**Exercise: volume per atom, Young's modulus and bulk modulus of crystals of space group I4/mmm**

Each row of the table is one of 14 crystals of space group I4/mmm. The columns give volume per atom, Young's modulus and bulk modulus, calculated with SevenNet-l3i5 and the program SevenNet.

```
crystal	volume per atom (Å³)	Young's modulus (GPa)	bulk modulus (GPa)
MnNi2	10.63	276	221.4
YSc2InN4	12.84	250	175.7
Y2ScBN4	12.53	195	141.2
Co2Cu	11.40	182	191.8
Sr2SiO4	12.36	181	130.4
CoCu2	11.61	144	187.8
Pt2BC2	10.93	97	258.2
Na2Ta2S5O	20.56	94	99.8
CoNi4Si10	13.21	67	160.9
Na2PbO2	16.32	46	30.4
Mg2Bi	25.73	25	41.3
Cs2RbCl3	42.51	10	9.1
Cs2RbBr3	48.46	9	10.2
Cs2RbI3	57.94	7	8.0
```

Of all the crystals, Pt2BC2 has the highest bulk modulus, with 258.2 GPa. At the other end stands Cs2RbI3, with 8.0 GPa. A tendency appears when we sort by the bulk modulus. As the bulk modulus becomes higher, the volume per atom mostly becomes smaller. YSc2InN4 and Sr2SiO4 run against this tendency. Although YSc2InN4 has the higher bulk modulus (175.7 GPa, compared with 130.4 GPa for Sr2SiO4), its volume per atom of 12.84 Å³ is larger than the 12.36 Å³ of Sr2SiO4.